Titanium-doped crystals compared by distance to the site's neighbours, change in volume per atom and maximum atomic spin moment

The table lists the distance to the site's neighbours, change in volume per atom and maximum atomic spin moment of 7 titanium-doped crystals, calculated with PBEsol in VASP 6.6.1.

| crystal | crystal structure | defect | mean distance to neighbours (Å) | change in volume (%) | max. spin moment of an atom (μB) |
|---|---|---|---|---|---|
| AlInS3 | R3c | Ti-doped, cell of 30 atoms | 2.464 | -1.324 | 0.69 |
| AuSn | NiAs type | Ti-doped, cell of 32 atoms | 2.751 | -1.067 | 0.66 |
| AlIn3As4 | P-43m | Ti-doped, cell of 32 atoms | 2.505 | -0.734 | 0.73 |
| LiTaO3 | R3c | Ti-doped, cell of 40 atoms | 1.969 | -0.469 | 0.11 |
| Al4InSb5 | R3m | Ti-doped, cell of 30 atoms | 2.699 | 0.423 | 0.79 |
| AlGaIn2Sb4 | P-4m2 | Ti-doped, cell of 32 atoms | 2.691 | 0.611 | 0.73 |
| CrFeO3 | R-3 | Ti-doped, cell of 40 atoms | 1.970 | 0.629 | 3.68 |

A larger maximum atomic spin moment usually goes together with a larger change in volume per atom in this table. The trend is broken by Ti-doped AlInS3 and Ti-doped LiTaO3. With 0.69 μB, Ti-doped AlInS3 has a larger maximum atomic spin moment than Ti-doped LiTaO3 with 0.11 μB, but the change in volume per atom of Ti-doped AlInS3 (-1.324 %) is smaller than that of Ti-doped LiTaO3 (-0.469 %). Of all crystals in the table, Ti-doped CrFeO3 has the largest change in volume per atom, at 0.629 %. Ti-doped AlInS3 has the smallest, at -1.324 %.